This table summarizes volume per atom and density of states near the Fermi level of 9 crystals of space group P-6m2, as computed at the PBE+D3 level with CP2K. Mean atomic mass is derived from composition, not from the calculations.

| crystal | mean atomic mass (u) | volume per atom (Å³) | DOS within 0.2 eV of the Fermi level (states/eV per atom) |
|---|---|---|---|
| Cu3SbP | 68.7 | 18.9 | 0.7 |
| La2CuAgSi2 | 84.2 | 22.2 | 0.6 |
| Cd3AsP | 88.6 | 25.9 | 0.1 |
| Cu3BiP | 86.1 | 19.9 | 0.6 |
| CdHgPF | 90.7 | 21.8 | 0.1 |
| CdHgBiF | 135.2 | 29.5 | 0.2 |
| CdHgSbF | 113.4 | 27.4 | 0.2 |
| Cu3AsP | 59.3 | 17.3 | 0.8 |
| CdHgAsF | 101.7 | 23.6 | 0.2 |

A higher mean atomic mass mostly goes with a larger volume per atom, though not in every case. An exception is Cu3BiP, whose mean atomic mass of 86.1 u exceeds that of La2CuAgSi2 (84.2 u), yet whose volume per atom (19.9 Å³) is smaller than that of La2CuAgSi2 (22.2 Å³).

The series Cu3AsP 17.3 Å³, Cu3SbP 18.9 Å³, Cu3BiP 19.9 Å³ shows volume per atom growing with every step down the group. Among the 5 crystals that contain cadmium, the mean volume per atom is 25.6 Å³. For all others it is 19.6 Å³.